## Calculated effective hole mass, band gap and volume per atom of crystals that contain boron

Using SIESTA 5.4.2 and vdW-DF-cx, we obtained the effective hole mass, band gap and volume per atom of 6 crystals that contain boron, listed in the table that follows.

| crystal | structure | hole mass (mₑ) | band gap (eV) | volume per atom (Å³) |
|---|---|---|---|---|
| InBAsN | P-6m2 | 1.017 | 0.662 | 18.034 |
| GaBN2 | P-6m2 | 0.546 | 1.438 | 11.993 |
| LuBO3 | R-3c | 1.248 | 5.094 | 11.277 |
| ScB2N3 | Fmm2 | 1.043 | 0.413 | 9.698 |
| AlGaB2N4 | Amm2 | 0.638 | 3.085 | 8.349 |
| BN | wurtzite | 0.694 | 5.234 | 5.982 |

Looking at the effective hole mass, the largest value belongs to LuBO3 (1.248 mₑ) and the smallest to GaBN2 (0.546 mₑ). The effective hole mass and the volume per atom do not appear to be related in any systematic way here.